**Computed maximum atomic spin moments for crystals of three elements**

The following 7 crystals of three elements are shown with maximum atomic spin moments. The calculations used revPBE and were run in GPAW. All calculations start from structures relaxed with PBE. Unlike the other values, the mean atomic mass follows directly from the formula.

<table>
<tr><th>crystal</th><th>structure</th><th>mean atomic mass (u)</th><th>max. spin moment of an atom (μB)</th></tr>
<tr><td>RbNiI3</td><td>P6_3/mmc</td><td>105.0</td><td>1.312</td></tr>
<tr><td>Cu2PdRh3</td><td>P-62m</td><td>90.4</td><td>0.352</td></tr>
<tr><td>Mn2BiCl</td><td>P-6m2</td><td>88.6</td><td>4.016</td></tr>
<tr><td>Co6WMo</td><td>P-6m2</td><td>79.2</td><td>0.391</td></tr>
<tr><td>CrAuS2</td><td>R3m</td><td>78.3</td><td>2.708</td></tr>
<tr><td>Rb4VS4</td><td>P-43m</td><td>57.9</td><td>0.949</td></tr>
<tr><td>RbNiCl3</td><td>P6_3/mmc</td><td>50.1</td><td>1.500</td></tr>
</table>

At 4.016 μB, the maximum atomic spin moment of Mn2BiCl is the largest here. The maximum atomic spin moment of Cu2PdRh3, 0.352 μB, is the smallest. No clear link between mean atomic mass and maximum atomic spin moment appears in these data. For mean atomic mass, Co6WMo and CrAuS2 are close, at 79.2 u and 78.3 u. For maximum atomic spin moment they are far apart, at 0.391 μB and 2.708 μB.